The table we put together listed the outward shift of the neighbours and maximum shift of a host atom of 8 point defects in crystals that contain tin, all calculated with PBE in VASP 6.6.1.

| crystal | crystal structure | defect | mean outward shift of neighbours (Å) | max. shift of a host atom (Å) |
|---|---|---|---|---|
| Nb6InSn | Pm-3 | Sn vacancy, cell of 31 atoms | -0.05 | 0.05 |
| Ni3Sn | P6_3/mmc | Ni-on-Sn antisite, cell of 24 atoms | -0.07 | 0.08 |
| Ba2ZrSnO6 | Fm-3m | Ba vacancy, cell of 39 atoms | 0.10 | 0.10 |
| Hf10CuSn7 | P-31m | Hf vacancy (14-fold site), cell of 35 atoms | -0.02 | 0.12 |
| BaSnO3 | cubic perovskite | Sn vacancy, cell of 39 atoms | 0.12 | 0.13 |
| ZnAl6SnN8 | Pm | N vacancy (site 3 of 6), cell of 31 atoms | -0.02 | 0.33 |
| Mg2SnBr6 | – | Mg vacancy, sheet, cell of 26 atoms | 0.27 | 0.59 |
| KSn2Br5 | I4/mcm | Br vacancy (4-fold site), cell of 31 atoms | 0.18 | 0.75 |

As a tendency rather than a strict rule, the crystals with the larger maximum shifts of a host atom also had the larger outward shifts of the neighbours. An exception we marked was the N vacancy in ZnAl6SnN8. Its maximum shift of a host atom of 0.33 Å was larger than the 0.10 Å of the Ba vacancy in Ba2ZrSnO6, but its outward shift of the neighbours of -0.02 Å came out smaller than the 0.10 Å of the Ba vacancy in Ba2ZrSnO6. The Br vacancy in KSn2Br5 stood out with the largest maximum shift of a host atom of the set, 0.75 Å, and the Sn vacancy in Nb6InSn with the smallest maximum shift of a host atom, 0.05 Å.